# Effective electron mass and band gap of crystals of space group P-6m2

The table below lists the effective electron mass and band gap of 7 crystals of space group P-6m2. All values were calculated with r2SCAN+rVV10 using the unnamed plane-wave code.

| crystal | electron mass (mₑ) | band gap (eV) |
|---|---|---|
| W2Te3Se | 0.427 | 0.3 |
| ZnSnSe2 | 0.598 | 0.5 |
| Ga2BrN | 0.850 | 0.7 |
| GaBP2 | 0.352 | 0.7 |
| ZnSnS2 | 0.772 | 0.8 |
| ScPbPI2 | 0.891 | 1.0 |
| Lu2Cl3F3 | 0.986 | 5.0 |

Crystals with a larger effective electron mass tend to have a larger band gap as well. An exception is ZnSnSe2. Its effective electron mass (0.598 mₑ) is larger than that of GaBP2 (0.352 mₑ), while its band gap (0.5 eV) is smaller than that of GaBP2 (0.7 eV).